Below are the formation energy, density of states near the Fermi level, density and mean nearest-neighbour distance of 10 crystals of two elements, all computed with PBEsol using VASP 6.6.1.

| crystal | structure | formation energy (eV/atom) | DOS within 0.2 eV of the Fermi level (states/eV per atom) | density (g/cm³) | mean nearest-neighbour distance (Å) |
|---|---|---|---|---|---|
| In2Se3 | R-3m | -0.05 | 0.9 | 6.478 | 2.8046 |
| PtRu | Pmn2_1 | 0.04 | 1.2 | 17.313 | 2.6389 |
| VW2 | Fmmm | -0.07 | 0.5 | 15.627 | 2.6263 |
| TaAs | WC type | -0.60 | 0.1 | 12.452 | 2.6056 |
| PdSe | rock salt | -0.23 | 0.6 | 8.750 | 2.6008 |
| V4Zn5 | I4/mmm | -0.06 | 0.7 | 7.306 | 2.5312 |
| Al2Rh | P4/mmm | -0.69 | 0.4 | 5.240 | 2.5303 |
| Ni2W | Cmcm | -0.11 | 0.4 | 13.900 | 2.5132 |
| Co2W | P-3m1 | 0.30 | 1.4 | 13.469 | 2.4952 |
| Ta2N3 | P-3m1 | -0.98 | 0.4 | 13.078 | 1.8523 |

- Co2W has the highest density of states near the Fermi level in the table, 1.4 states/eV per atom, and TaAs the lowest density of states near the Fermi level, 0.1 states/eV per atom.
- On the whole, the density of states near the Fermi level is higher where the formation energy is higher.
- TaAs and Ta2N3 are an exception. With -0.60 eV/atom against -0.98 eV/atom, TaAs has the higher formation energy, yet its density of states near the Fermi level of 0.1 states/eV per atom is lower than the 0.4 states/eV per atom of Ta2N3.